### Calculated lattice parameter b, density and volume per atom for crystals of space group Immm that contain carbon

Calculations with PBE in CP2K gave the lattice parameter b, density and volume per atom of 8 crystals of space group Immm that contain carbon, which are collected in the table.

```
crystal,b (Å),density (g/cm³),volume per atom (Å³)
HfTa2C3,4.506,13.96,11.425
Hf2NbC3,4.582,11.16,12.053
Hf2Nb3CN4,4.449,10.30,11.345
TaNb2C3,4.470,9.88,11.288
Ta2NbV2C5,4.378,9.80,10.446
Zr2Nb3CN4,4.497,7.58,11.590
Zr2TiC3,4.620,6.02,12.236
Sc3NiC4,4.373,4.48,11.202
```

The data show that a larger lattice parameter b is usually found alongside a larger volume per atom. Hf2Nb3CN4 and TaNb2C3 do not follow the tendency. The volume per atom is 11.345 Å³ for Hf2Nb3CN4 and 11.288 Å³ for TaNb2C3, so larger for Hf2Nb3CN4, while the lattice parameter b of Hf2Nb3CN4 (4.449 Å) is smaller than that of TaNb2C3 (4.470 Å).